## Substitution energy, change in volume per atom and distance to the site's neighbours of point defects in crystals that contain silver

The table below lists the substitution energy, change in volume per atom and distance to the site's neighbours of 9 point defects in crystals that contain silver, calculated with r2SCAN in the unnamed code.

```
crystal	crystal structure	defect	substitution energy (eV)	change in volume (%)	mean distance to neighbours (Å)
MgInAg2F7	Imma	Ti-doped, cell of 44 atoms	-3.46	-1.09	1.9544
Ag2O3	Fdd2	Pd-doped, cell of 30 atoms	-0.58	-1.17	1.9919
In3AgP2Te2	P-4m2	S-doped, cell of 32 atoms	0.11	1.03	2.6661
InCd2AgS4	I-42m	Pb-doped, cell of 40 atoms	1.65	1.20	2.6761
Mg2InAgS4	I-42m	Bi-doped, cell of 40 atoms	4.68	2.34	2.7748
AgSn2	fluorite	Ga-doped, cell of 24 atoms	0.06	-1.41	2.8231
ScZrAgSe4	Imma	Te-doped, cell of 56 atoms	0.89	0.67	2.8452
Ag3Au	I4/mmm	Cu-doped, cell of 32 atoms	0.65	-0.96	2.8513
AlAgSe2	I2_12_12_1	Pb-doped, −1.5% biaxial strain in the (100) plane, cell of 32 atoms	1.75	2.85	2.9211
```

Of all entries, Bi-doped Mg2InAgS4 has the highest substitution energy (4.68 eV) and Ti-doped MgInAg2F7 the lowest (-3.46 eV). In general, the higher the substitution energy, the larger the change in volume per atom, although the trend is not strict. Compare Ga-doped AgSn2 and Ti-doped MgInAg2F7: the substitution energy is 0.06 eV for Ga-doped AgSn2 and -3.46 eV for Ti-doped MgInAg2F7, so Ga-doped AgSn2 has the higher substitution energy. Its change in volume per atom, however, is smaller: -1.41 % against -1.09 %. The defect energies are for neutral defects, with atoms exchanged with the pure elements.